**Results for films that contain lithium: density of states near the Fermi level, surface energy and work function**

This table contains 11 films that contain lithium together with their density of states near the Fermi level, surface energy and work function. None of the values were taken from elsewhere, since I calculated all of them with PBE in CP2K 2026.2.

| crystal | crystal structure | film | DOS within 0.2 eV of the Fermi level (states/eV per atom) | surface energy (J/m²) | work function (eV) |
|---|---|---|---|---|---|
| NaLiGaH2(110) | I4mm | 4.3 Å | 0.16 | 0.3 | 3.1 |
| LiAg2(0001) | P-3m1 | 6.8 Å | 0.31 | 0.6 | 4.2 |
| LiNi2Sn(110) | Heusler | 10.6 Å | 0.67 | 1.0 | 4.2 |
| Li9Al4(110) | P-1 | 8.7 Å | 0.41 | 0.9 | 3.7 |
| LiMgHgPd(110) | F-43m | 9.2 Å | 0.46 | 0.8 | 4.0 |
| LiYAlSi2(100) | Imm2 | 6.0 Å | 0.52 | 1.1 | 4.0 |
| Li2AgSn(110) | Heusler | 6.9 Å | 0.40 | 0.6 | 4.0 |
| LiAl(110) | Fd-3m | 9.0 Å | 0.31 | 0.8 | 4.3 |
| LiCoAs(100) | P4/nmm | 9.4 Å | 0.66 | 1.1 | 4.2 |
| Li3In(100) | I4/mmm | 8.4 Å | 0.44 | 0.6 | 3.4 |
| Li2PtSb(110) | F-43m | 4.5 Å | 0.41 | 0.6 | 3.7 |

When I compared the surface energy with the density of states near the Fermi level, a higher surface energy was most of the time linked to a higher density of states near the Fermi level. An example that breaks the pattern is LiAl(110) compared with Li3In(100). Its surface energy (0.8 J/m²) is higher than that of Li3In(100) (0.6 J/m²), and still its density of states near the Fermi level (0.31 states/eV per atom) is lower than the 0.44 states/eV per atom of Li3In(100).